Density of states near the Fermi level and work function for films with (001) faces: calculated values

The table below gives the density of states near the Fermi level and work function of 13 films with (001) faces, as calculated with LDA in SIESTA. The calculations were done on structures that had previously been relaxed with PBEsol.

| crystal | crystal structure | film | DOS within 0.2 eV of the Fermi level (states/eV per atom) | work function (eV) |
|---|---|---|---|---|
| ZrN(001) | rock salt | 6.8 Å | 0.30 | 2.413 |
| MoGe2(001) | Pnma | 12.8 Å | 0.37 | 3.967 |
| CuAuSn2(001) | Pnnm | 4.3 Å | 0.56 | 4.559 |
| TiMoSi4(001) | P2/c | 5.9 Å | 0.57 | 4.803 |
| WMoC(001) | P2_1/c | 12.1 Å | 0.57 | 4.159 |
| CoPdGe2(001) | P2_1 | 4.9 Å | 0.72 | 4.818 |
| FeCo(001) | Imma | 11.9 Å | 0.83 | 4.874 |
| ZrSi(001) | Pnma | 5.3 Å | 1.02 | 3.886 |
| TiMo2(001) | Fmmm | 19.7 Å | 1.03 | 4.777 |
| CoReSi2(001) | P2_1 | 4.7 Å | 1.14 | 4.593 |
| Ta2V(001) | Fmmm | 19.9 Å | 1.35 | 4.626 |
| Co2PtIr(001) | – | 9 Å, Ir at the surface | 1.56 | 5.087 |
| NiCu(001) | C2/m | 3.8 Å | 1.87 | 5.383 |

- The work function is largest for NiCu(001) (5.383 eV) and smallest for ZrN(001) (2.413 eV).
- A tendency can be seen for the density of states near the Fermi level to be higher where the work function is larger.
- This does not hold for CoPdGe2(001) and CoReSi2(001). The work function of CoPdGe2(001) is larger (4.818 eV against 4.593 eV), but its density of states near the Fermi level is lower, at 0.72 states/eV per atom against 1.14 states/eV per atom.
- Another case of this kind is given by FeCo(001) and Ta2V(001). The work function of FeCo(001) is larger, at 4.874 eV against 4.626 eV, but the density of states near the Fermi level of FeCo(001) is lower, with 0.83 states/eV per atom compared with 1.35 states/eV per atom for Ta2V(001).